Here we look at 17 crystals that contain titanium. Their densities of states near the Fermi level were calculated with LDA in SIESTA and are given in the table. Before these calculations, the structures were relaxed with a different method, PBE. Unlike the other columns, the mean atomic mass is not calculated here but taken from the formula.

```
crystal,structure,mean atomic mass (u),DOS within 0.2 eV of the Fermi level (states/eV per atom)
TiAl2Ru3,P-3m1,67.5,0.62
Hf2Ti2CN,Pm,79.8,0.58
TiNiPt2Si4,Pm,76.1,0.57
Ti3NiSi4,Pmm2,39.3,0.57
TiCrP,P-62m,43.6,0.55
TiB,Pnma,29.3,0.51
TiTaSiGe,Pmmm,82.4,0.48
TiNbN2,I4_1/amd,42.2,0.47
TiNb2CN2,P-3m1,45.6,0.43
HfTi3NbN5,R3m,48.5,0.40
Ti2NbMoC4,R3m,41.6,0.39
Sr2TiRuO6,P4/mmm,42.0,0.39
Zr3TiN4,Pmmm,47.2,0.37
TiSi,Pnma,38.0,0.32
Hf2Ti3B2C3,Cm,55.8,0.30
Ba2TiTaO6,P4/mmm,59.9,0.23
Zr2TiC3,P-3m1,44.4,0.16
```

Sorting by density of states near the Fermi level leaves the mean atomic mass without a clear pattern. The density of states near the Fermi level spans from 0.16 states/eV per atom for Zr2TiC3 to 0.62 states/eV per atom for TiAl2Ru3.